# Computed values for point defects in crystals that contain niobium: maximum shift of a host atom, defect formation energy and outward shift of the neighbours

For 12 point defects in crystals that contain niobium, the maximum shift of a host atom, defect formation energy and outward shift of the neighbours were calculated with MACE-MPA-0, using MACE, and are collected in the table below.

```
crystal	crystal structure	defect	max. shift of a host atom (Å)	defect formation energy (eV)	mean outward shift of neighbours (Å)
Li2TaNbS6	R3	Nb-on-Li antisite (site 2 of 2), cell of 30 atoms	0.4	0.0	-0.098
HfTaNbC3	I4mm	Ta-on-Hf antisite, cell of 30 atoms	0.0	0.8	-0.033
NbRu3	Cu3Au type	Ru-on-Nb antisite, cell of 32 atoms	0.1	1.1	-0.062
Nb3Ge	Pm-3n	Nb vacancy, cell of 31 atoms	0.2	1.7	-0.011
Nb3Ga	Pm-3n	Nb vacancy, cell of 31 atoms	0.3	2.1	0.004
Nb4P3C	P3m1	Nb vacancy (site 7 of 8), cell of 47 atoms	0.2	2.1	-0.153
NbWSe2S2	–	Se vacancy (next to 2 Nb and 1 W), sheet, cell of 35 atoms	0.2	2.2	0.128
TiNbCN	R3m	Nb vacancy, cell of 27 atoms	0.1	3.3	0.048
Nb2W3	Fmmm	W vacancy (8-fold site), cell of 34 atoms	0.0	3.7	0.000
TiTa2NbC4	R3m	Nb vacancy, cell of 31 atoms	0.1	5.2	0.045
Hf3NbO8	Pmm2	O vacancy (site 6 of 6), cell of 23 atoms	0.6	6.7	0.152
KLi4NbO5	P-1	Li-on-Nb antisite, cell of 44 atoms	0.5	11.1	0.034
```

The outward shift of the neighbours ranges from −0.153 Å for the Nb vacancy in Nb4P3C to 0.152 Å for the O vacancy in Hf3NbO8. On the whole, the defect formation energy and the outward shift of the neighbours rise together: where the defect formation energy is higher, the outward shift of the neighbours is mostly larger too. An exception can be seen in the Nb vacancy in Nb4P3C and the Ta-on-Hf antisite in HfTaNbC3. With a defect formation energy of 2.1 eV against 0.8 eV, the Nb vacancy in Nb4P3C has the higher defect formation energy, and still its outward shift of the neighbours is smaller: −0.153 Å against −0.033 Å for the Ta-on-Hf antisite in HfTaNbC3.